Calculated distance to the site's neighbours, change in volume per atom and maximum atomic spin moment of tantalum-doped crystals that contain oxygen

This memo collects calculated distance to the site's neighbours, change in volume per atom and maximum atomic spin moment for 12 tantalum-doped crystals that contain oxygen. The calculations were run with PBEsol in VASP.

| crystal | crystal structure | defect | mean distance to neighbours (Å) | change in volume (%) | max. spin moment of an atom (μB) |
|---|---|---|---|---|---|
| VO2 | P4_2/mnm | Ta-doped, cell of 24 atoms | 1.979 | 3.1 | 1.2 |
| TiVO4 | P-42_1m | Ta-doped, cell of 24 atoms | 1.976 | 2.9 | 1.2 |
| TiNiO3 | R-3 | Ta-doped, cell of 40 atoms | 1.998 | 1.4 | 1.4 |
| MgMoO4 | P2/c | Ta-doped, cell of 24 atoms | 1.923 | 1.3 | 0.1 |
| MnMoB2O6 | R-3 | Ta-doped, cell of 40 atoms | 1.995 | 1.2 | 4.4 |
| MgTiO3 | R3c | Ta-doped, cell of 40 atoms | 1.917 | 1.1 | 0.2 |
| Ba2TiRuO6 | Fm-3m | Ta-doped, cell of 40 atoms | 1.987 | 1.1 | 1.2 |
| K2WO4 | C2/m | Ta-doped, cell of 28 atoms | 1.859 | 1.1 | 0.2 |
| TiSi2O6 | C222 | Ta-doped, cell of 36 atoms | 1.900 | 0.8 | 0.6 |
| Li2WO4 | spinel | Ta-doped, cell of 28 atoms | 1.861 | 0.4 | 0.1 |
| HfTiO4 | P2_12_12 | Ta-doped, cell of 24 atoms | 1.991 | 0.0 | 0.3 |
| Mn3WO6 | R-3 | Ta-doped, cell of 40 atoms | 1.995 | -0.8 | 4.3 |

The distance to the site's neighbours and the maximum atomic spin moment mostly move in the same direction. A crystal with a larger distance to the site's neighbours usually also has a larger maximum atomic spin moment. Comparing Ta-doped HfTiO4 with Ta-doped TiVO4 shows an exception. The distance to the site's neighbours of Ta-doped HfTiO4 is larger (1.991 Å against 1.976 Å), while its maximum atomic spin moment is smaller (0.3 μB against 1.2 μB).

The distance to the site's neighbours ranges from 1.859 Å for Ta-doped K2WO4 to 1.998 Å for Ta-doped TiNiO3. Of the crystals in the table, 3 contain tungsten. Their mean distance to the site's neighbours is 1.905 Å, while the remaining crystals average 1.963 Å.